### Formation energy and Poisson's ratio of crystals of three elements

Here are 10 crystals of three elements, and for each one we've got the formation energy and Poisson's ratio, computed with PET-OMat-S using UPET.

| crystal | structure | formation energy (eV/atom) | Poisson's ratio |
|---|---|---|---|
| Hf3IrSi4 | Pm | -0.62 | 0.315 |
| CuAu3Sn4 | P2/m | -0.16 | 0.351 |
| TaNiSi2 | I4/mmm | -0.18 | 0.389 |
| TaW5N6 | Pm | -0.38 | 0.320 |
| Zn2TeSe | R-3m | -0.27 | 0.309 |
| Mn2FeCo | F-43m | 0.04 | 0.342 |
| Mn2ReSn | Heusler | 0.28 | 0.416 |
| La2ZnAu | P4/mmm | -0.56 | 0.332 |
| Cd4Te3S | Pm-3m | -0.28 | 0.297 |
| Nb6BiSb | Pm-3 | -0.10 | 0.368 |

The highest formation energy in the table belongs to Mn2ReSn, at 0.28 eV/atom, and the lowest to Hf3IrSi4, at -0.62 eV/atom. Roughly speaking, crystals with a higher Poisson's ratio tend to have a higher formation energy too. TaNiSi2 and Mn2FeCo don't follow the trend. The Poisson's ratio of TaNiSi2 is 0.389, that of Mn2FeCo 0.342, yet TaNiSi2 has the lower formation energy: -0.18 eV/atom against 0.04 eV/atom.